For 10 crystals that contain tin, the effective electron mass and elastic constant C44 have been calculated with GFN1-xTB, using tblite 0.8.0. The results are collected in the table below.

```
crystal    structure  electron mass (mₑ)  C44 (GPa)
Si5SnN8          I-4               0.913      87.55
Si5SnC6         P31m               0.606      94.25
Si9SnC2           P3               0.521      40.43
Si3SnC4        P-43m               0.518     149.45
Si4GeSnN8        R3m               0.478     160.49
Si7SnC8        F-43m               0.452     163.59
Si4SnC5        I-4m2               0.443     142.02
Si6Ge7Sn          R3               0.332      33.52
Si4Ge5Sn         I-4               0.319      44.77
Si5SnN8         R-3m               0.288     171.98
```

The elastic constant C44 ranges from 33.52 GPa for Si6Ge7Sn to 171.98 GPa for Si5SnN8 (R-3m). For these crystals, effective electron mass and elastic constant C44 appear to vary independently of each other. Although the effective electron mass of Si9SnC2 (0.521 mₑ) is close to that of Si3SnC4 (0.518 mₑ), their elastic constants C44 differ markedly, at 40.43 GPa and 149.45 GPa.